**Results for crystals of two elements: mean nearest-neighbour distance and density of states near the Fermi level**

For 18 crystals of two elements, we calculated the mean nearest-neighbour distance and density of states near the Fermi level with RPBE, using GPAW. The results are collected in the table.

| crystal | structure | mean nearest-neighbour distance (Å) | DOS within 0.2 eV of the Fermi level (states/eV per atom) |
|---|---|---|---|
| LaBi | rock salt | 3.3630 | 0.12 |
| LuBi | rock salt | 3.1509 | 0.14 |
| CaAl2 | cubic Laves | 3.0284 | 0.46 |
| YAl2 | cubic Laves | 2.9653 | 0.58 |
| AlSb | rock salt | 2.8990 | 0.58 |
| LiAl3 | I4/mmm | 2.8749 | 0.35 |
| ScAl2 | cubic Laves | 2.8579 | 0.61 |
| SiPb3 | P3m1 | 2.8318 | 0.44 |
| LaAl4 | I4/mmm | 2.7814 | 0.52 |
| WGe2 | I4/mmm | 2.7163 | 0.30 |
| SrSi2 | CdI2 type | 2.7090 | 0.19 |
| CaSi2 | CdI2 type | 2.6406 | 0.18 |
| AlP | rock salt | 2.5518 | 0.34 |
| TiGe | P6_3/mmc | 2.5499 | 0.30 |
| LiSi2 | CdI2 type | 2.5312 | 0.40 |
| NiSi | Pmmn | 2.3678 | 0.30 |
| NbC | rock salt | 2.2487 | 0.38 |
| SiC | Pmma | 1.7741 | 0.20 |

If you sort the crystals by mean nearest-neighbour distance, the density of states near the Fermi level column shows no clear pattern. The 7 crystals that contain aluminium have a mean density of states near the Fermi level of 0.49 states/eV per atom, the others one of 0.27 states/eV per atom. The mean nearest-neighbour distance is practically the same for AlSb (2.8990 Å) and for LiAl3 (2.8749 Å). Even so, the density of states near the Fermi level of AlSb is 0.58 states/eV per atom and that of LiAl3 is 0.35 states/eV per atom. Of all crystals in the table, ScAl2 has the highest density of states near the Fermi level (0.61 states/eV per atom), and LaBi has the lowest density of states near the Fermi level (0.12 states/eV per atom).